The table below lists the surface energy and mean nearest-neighbour distance of 12 films that contain oxygen, all calculated with PET-OMAD-S in UPET 0.3.1.

```
crystal        crystal structure    film  surface energy (J/m²)  mean nearest-neighbour distance (Å)
NiO(110)               rock salt   5.7 Å                    1.0                                1.962
LaNbO4(001)               I4_1/a   5.9 Å                    0.3                                1.945
CsLiCrO4(110)              F-43m  11.6 Å                    0.2                                1.854
ZrTi2N2O(110)               I4mm   6.6 Å                    1.1                                2.089
Na2TeO3(100)                Pma2  21.2 Å                    0.4                                2.083
Ba2SnO4(001)              I4/mmm   6.6 Å                    0.5                                2.279
ZrO2(001)               I4_1/amd  10.7 Å                    1.2                                2.062
Mg2ZnO3(100)                C2/m   6.4 Å                    0.9                                2.105
TaVO5(010)                P2_1/m   9.4 Å                    0.7                                1.786
MgWO4(001)                  P2/c  10.0 Å                    1.2                                1.844
Y2O3(0001)                 P-3m1  17.7 Å                    0.9                                2.260
CuSnO2(100)               P4/nmm   3.8 Å                    0.4                                1.997
```

Ba2SnO4(001) shows the largest mean nearest-neighbour distance in this set, 2.279 Å, and TaVO5(010) the smallest, 1.786 Å. Knowing the mean nearest-neighbour distance of a crystal here does not tell you much about its surface energy, since the two are not related in any obvious way. ZrTi2N2O(110) and Na2TeO3(100) have nearly the same mean nearest-neighbour distance, 2.089 Å and 2.083 Å, yet their surface energy differs clearly, at 1.1 J/m² and 0.4 J/m².